## Table of maximum atomic spin moment, density of states near the Fermi level and degree of spin polarisation near the Fermi level for crystals that contain oxygen

The table below lists the maximum atomic spin moment, density of states near the Fermi level and degree of spin polarisation near the Fermi level of 9 crystals that contain oxygen, calculated with PBEsol in SIESTA. Structural relaxation had been performed separately, with r2SCAN, before the values reported here were computed.

<table>
<tr><th>crystal</th><th>structure</th><th>max. spin moment of an atom (μB)</th><th>DOS within 0.2 eV of the Fermi level (states/eV per atom)</th><th>degree of spin polarisation (%)</th></tr>
<tr><td>BaHfFe2O6</td><td>P4/mmm</td><td>2.416</td><td>0.6</td><td>62</td></tr>
<tr><td>KLaRu2O6</td><td>I-42m</td><td>1.017</td><td>0.6</td><td>15</td></tr>
<tr><td>BaY2FeO6</td><td>R-3</td><td>1.808</td><td>0.6</td><td>100</td></tr>
<tr><td>LuFe2BiO6</td><td>P4/mmm</td><td>2.589</td><td>0.5</td><td>61</td></tr>
<tr><td>YFeO3</td><td>P6_3/mmc</td><td>3.782</td><td>0.5</td><td>29</td></tr>
<tr><td>Ba2ZrRuO6</td><td>P4/mmm</td><td>1.261</td><td>0.4</td><td>8</td></tr>
<tr><td>NaNiO2</td><td>C2/m</td><td>0.715</td><td>0.2</td><td>91</td></tr>
<tr><td>Y2NiO4</td><td>I4/mmm</td><td>0.680</td><td>0.2</td><td>24</td></tr>
<tr><td>Sr3Mn2O5</td><td>Immm</td><td>3.156</td><td>0.2</td><td>17</td></tr>
</table>

The largest maximum atomic spin moment in the table belongs to YFeO3 (3.782 μB), whereas the smallest maximum atomic spin moment is found for Y2NiO4 (0.680 μB). Knowledge of the maximum atomic spin moment of a crystal in this table gives little indication of its density of states near the Fermi level. For the rest of the table the mean maximum atomic spin moment is 1.366 μB, whereas for the 4 crystals that contain iron it is 2.649 μB.